### Table of density and band gap for crystals of space group P-4m2 that contain arsenic

The table lists the density and band gap of 17 crystals of space group P-4m2 that contain arsenic. All values were calculated with r2SCAN in the unnamed plane-wave code.

| crystal | density (g/cm³) | band gap (eV) |
|---|---|---|
| V2Fe2BiAs | 9.004 | 0.484 |
| Nb5VAs2 | 8.493 | 0.000 |
| ZrTiCo2As2 | 7.324 | 1.247 |
| In2AsN | 6.252 | 0.000 |
| GaIn3Sb2As2 | 5.540 | 0.000 |
| Al2BiAs | 5.157 | 0.560 |
| Al3AuAs2Se2 | 5.149 | 1.037 |
| In3AsP2 | 5.001 | 0.676 |
| Ga3AlAs4 | 4.882 | 1.288 |
| AlInAs2 | 4.750 | 1.194 |
| Al3AgAs2Te2 | 4.636 | 1.189 |
| Ga3AsP2 | 4.550 | 1.645 |
| Li2Zn2AsP | 4.253 | 1.296 |
| Al2Ga2As3P | 4.199 | 1.587 |
| Sc3AgAs2Se2 | 4.098 | 1.347 |
| Al2SbAs | 3.995 | 1.079 |
| LiAl3As2Se2 | 3.575 | 2.263 |

The largest value of the density is 9.004 g/cm³, for V2Fe2BiAs. The smallest is 3.575 g/cm³, for LiAl3As2Se2. Crystals with a larger band gap mostly have a lower density. The tendency does not hold for ZrTiCo2As2 and In3AsP2. The band gap of ZrTiCo2As2 is larger (1.247 eV, against 0.676 eV for In3AsP2). Its density is higher (7.324 g/cm³, against 5.001 g/cm³).

Calculations like these cannot tell whether every crystal here can be made. Some are known only on paper.